## A comparison of band gaps in crystals that contain oxygen

For this report, 12 crystals that contain oxygen were studied. Their band gaps, as calculated with BLYP+U in VASP, are shown in the table. A separate method, PBEsol, was used to relax the crystal structures before these calculations were made. Unlike the other columns, the mean atomic mass was not calculated in the runs but simply worked out from the formula.

| crystal | structure | band gap (eV) | mean atomic mass (u) |
|---|---|---|---|
| Al3GaCu4O8 | P-3m1 | 1.962 | 33.30 |
| LiCuO | I4/mmm | 1.847 | 28.83 |
| KCuO | I4/mmm | 1.803 | 39.55 |
| NaCuO | I4/mmm | 1.772 | 34.18 |
| Sc3GaCu4O8 | P-3m1 | 1.472 | 36.67 |
| VMnCuO4 | Cmcm | 1.416 | 33.35 |
| MnO | Cmc2_1 | 1.385 | 35.47 |
| Li2Mn3CoO8 | R3m | 1.069 | 26.12 |
| GaIn3Cu4O8 | P-3m1 | 0.770 | 49.77 |
| Ba2FeTeO6 | P4/mmm | 0.000 | 55.41 |
| Ba2FeTeO6 | Fm-3m | 0.000 | 55.41 |
| CuO | P4_2/mmc | 0.000 | 39.77 |

The series LiCuO 1.847 eV, NaCuO 1.772 eV, KCuO 1.803 eV changes only one element, which moves down a group of the periodic table. The band gap does not change in a single direction along it. Crystals with a larger band gap mostly have a lower mean atomic mass, although this is a tendency and not a strict rule. An exception is KCuO: its band gap is larger than that of Li2Mn3CoO8 (1.803 eV against 1.069 eV), yet its mean atomic mass is higher (39.55 u against 26.12 u). The mean band gap is 1.380 eV for the 8 crystals that contain copper and 0.613 eV for the others.